This table gives calculated values of the maximum shift of a host atom and outward shift of the neighbours for 8 point defects in crystals that contain nickel. All values come from MACE-MPA-0 calculations run in MACE.

\begin{tabular}{lrrrr}
\hline
crystal & crystal structure & defect & max. shift of a host atom (Å) & mean outward shift of neighbours (Å) \\
\hline
Fe2CoNiB2 & Fmm2 & Co vacancy, cell of 35 atoms & 0.102 & -0.03 \\
MgNiO2 & C2/m & Ni vacancy (site 2 of 2), cell of 23 atoms & 0.195 & 0.14 \\
InNi3Bi & P-6m2 & Ni-on-In antisite, cell of 30 atoms & 0.129 & -0.11 \\
MnNi6Se8 & Fm-3m & Se vacancy (6-fold site), cell of 29 atoms & 0.076 & -0.01 \\
CoNi3Si8 & Pmmm & Si vacancy (next to 2 Co, 2 Ni and 6 Si), cell of 23 atoms & 0.085 & -0.01 \\
Be4NiSi & F-43m & Ni vacancy, cell of 23 atoms & 0.024 & 0.00 \\
NiO & rock salt & Ni vacancy, cell of 31 atoms & 0.158 & 0.16 \\
Al7Ni & C2/m & Al vacancy (next to 11 Al and 1 Ni), cell of 31 atoms & 0.470 & -0.06 \\
\hline
\end{tabular}

The maximum shift of a host atom ranges from 0.024 Å for the Ni vacancy in Be4NiSi to 0.470 Å for the Al vacancy in Al7Ni. In this table, the outward shift of the neighbours and the maximum shift of a host atom show no clear relation.